Computed minimum direct gaps across crystals of four elements

The following table gathers 12 crystals of four elements, together with their minimum direct gaps as calculated at the HSE06 level in VASP. The crystal structures used here had been relaxed beforehand with PBE+D3(BJ). Only the mean atomic mass stands apart here, as it is obtained from the formula and not from the calculations.

```json
[
  {"crystal": "CrWSe2S2 (P3m1)", "minimum direct gap (eV)": 1.00, "mean atomic mass (u)": 76.32},
  {"crystal": "ZnBeTeSe (Pmm2)", "minimum direct gap (eV)": 2.25, "mean atomic mass (u)": 70.24},
  {"crystal": "BiSbS2I2 (Pmn2_1)", "minimum direct gap (eV)": 2.37, "mean atomic mass (u)": 108.11},
  {"crystal": "MoGeN2F4 (Amm2)", "minimum direct gap (eV)": 3.99, "mean atomic mass (u)": 34.07},
  {"crystal": "ZnCdAsI (P3m1)", "minimum direct gap (eV)": 0.99, "mean atomic mass (u)": 94.90},
  {"crystal": "ZrHf2TiS8 (P2/m)", "minimum direct gap (eV)": 1.28, "mean atomic mass (u)": 62.71},
  {"crystal": "Zr2HfTiS8 (Amm2)", "minimum direct gap (eV)": 1.98, "mean atomic mass (u)": 55.44},
  {"crystal": "SiSn3Se6S2 (P-3m1)", "minimum direct gap (eV)": 1.43, "mean atomic mass (u)": 76.85},
  {"crystal": "MgAl2SnO6 (P-3m1)", "minimum direct gap (eV)": 1.27, "mean atomic mass (u)": 29.30},
  {"crystal": "Cu2BiSbS4 (P2_1/m)", "minimum direct gap (eV)": 1.63, "mean atomic mass (u)": 73.26},
  {"crystal": "ZnCdP2S6 (C2)", "minimum direct gap (eV)": 3.58, "mean atomic mass (u)": 43.21},
  {"crystal": "W2Mo2Se7S (Pm)", "minimum direct gap (eV)": 1.59, "mean atomic mass (u)": 95.37}
]
```

Knowing the minimum direct gap of a crystal here tells you little about its mean atomic mass, since the two show no clear connection. With minimum direct gaps of 1.28 eV and 1.27 eV, ZrHf2TiS8 and MgAl2SnO6 are practically alike in this respect, but their mean atomic masses of 62.71 u and 29.30 u are clearly apart.

These results do not establish that every crystal listed can be made, and some of them exist only on paper.